Calculations with PET-MAD-S 1.6 in UPET gave the density and lattice parameter a of 15 crystals of space group Pm that contain palladium, which are listed in the table. Mean atomic masses were taken from the formulas, not from the calculations.

\begin{tabular}{lrrr}
\hline
crystal & density (g/cm³) & a (Å) & mean atomic mass (u) \\
\hline
Pd3PtSi2Ge2 & 9.545 & 5.6852 & 89.5 \\
Pd2Pt2Si3Ge & 10.322 & 5.6627 & 95.0 \\
Pd3PtSi3Ge & 9.169 & 5.6553 & 83.9 \\
Pd3PtSi4 & 8.772 & 5.6139 & 78.3 \\
ZrPd3Si3Ge & 7.446 & 5.5655 & 70.9 \\
NiPd2RuSi4 & 7.362 & 5.5423 & 60.6 \\
CoPd3Si3Ge & 7.797 & 5.4903 & 66.9 \\
CoPd3Si4 & 7.330 & 5.4599 & 61.3 \\
Ni2PdPtSi4 & 8.155 & 5.4197 & 66.4 \\
In5Ni2AuPd2 & 9.850 & 5.3864 & 110.1 \\
ZrHfPdSi & 9.197 & 5.3399 & 101.1 \\
Ni7PdSi4Ge4 & 7.345 & 5.2900 & 57.5 \\
CoNi2PdSi4 & 6.552 & 5.2485 & 49.4 \\
Zr2TiPdSi4 & 5.636 & 5.0767 & 56.1 \\
ZrTi2PdSi4 & 5.337 & 4.9863 & 50.7 \\
\hline
\end{tabular}

The lattice parameter a was largest for Pd3PtSi2Ge2 and smallest for ZrTi2PdSi4, with values of 5.6852 Å and 4.9863 Å. A larger lattice parameter a tended to go with a higher density in this table. ZrPd3Si3Ge and In5Ni2AuPd2 did not fit this. The lattice parameter a of ZrPd3Si3Ge was larger (5.5655 Å against 5.3864 Å), but its density, 7.446 g/cm³, was lower than the 9.850 g/cm³ of In5Ni2AuPd2.